### Computed Fermi velocity and density of states near the Fermi level for crystals that contain gold

Calculations with FLEUR at the PBEsol+SOC level yielded the Fermi velocity and density of states near the Fermi level reported below for 11 crystals that contain gold. The geometries were taken from earlier relaxations performed with PBEsol. The mean atomic mass is not a calculated result but follows directly from the chemical formula.

| crystal | mean Fermi velocity (×10⁵ m/s) | mean atomic mass (u) | DOS within 0.2 eV of the Fermi level (states/eV per atom) |
|---|---|---|---|
| ZnAu3 (Cu3Au type) | 9.322 | 164.07 | 0.33 |
| InAg2Au (P-3m1) | 10.057 | 131.88 | 0.30 |
| Au3Pb (Cu3Au type) | 7.980 | 199.53 | 0.34 |
| Al2Au (antifluorite) | 10.312 | 83.64 | 0.29 |
| Ag2AuSb (P-3m1) | 9.669 | 133.62 | 0.33 |
| LuYAuOs (F-43m) | 6.047 | 162.77 | 0.51 |
| Ag2AuSn (P-3m1) | 10.974 | 132.85 | 0.30 |
| LiAu (CsCl type) | 11.395 | 101.95 | 0.22 |
| InAuO (P4/mmm) | 6.006 | 109.26 | 0.35 |
| CdAg2Au (P-3m1) | 11.210 | 131.28 | 0.29 |
| AuPt (P4/mmm) | 5.135 | 196.03 | 0.73 |

A lower density of states near the Fermi level is mostly found in crystals whose Fermi velocity is higher. For LuYAuOs and InAuO the tendency does not hold. With 6.047 ×10⁵ m/s, the Fermi velocity of LuYAuOs is higher than the 6.006 ×10⁵ m/s of InAuO, yet its density of states near the Fermi level, 0.51 states/eV per atom, is higher than 0.35 states/eV per atom.